# On the volume per atom and band gap of crystals with the spinel structure

The following table gathers calculated volume per atom and band gap for 8 crystals with the spinel structure. The calculations were performed in Quantum ESPRESSO at the WC level.

| crystal | volume per atom (Å³) | band gap (eV) |
|---|---|---|
| ZnAl2O4 | 9.51 | 3.90 |
| Na2MoO4 | 13.57 | 4.43 |
| In2CdO4 | 13.86 | 0.93 |
| Mg2SnO4 | 11.35 | 1.95 |
| CdAl2O4 | 10.60 | 2.65 |
| ZnIn2O4 | 12.68 | 1.24 |
| Na2WO4 | 13.71 | 4.91 |
| Mg2GeO4 | 10.10 | 3.21 |

No evident connection between the volume per atom and the band gap emerges from these values. Although the volume per atom of In2CdO4, 13.86 Å³, is close to that of Na2WO4, 13.71 Å³, their band gaps differ markedly, at 0.93 eV and 4.91 eV. No crystal in the table exceeds In2CdO4 in volume per atom (13.86 Å³), and none falls below ZnAl2O4 (9.51 Å³).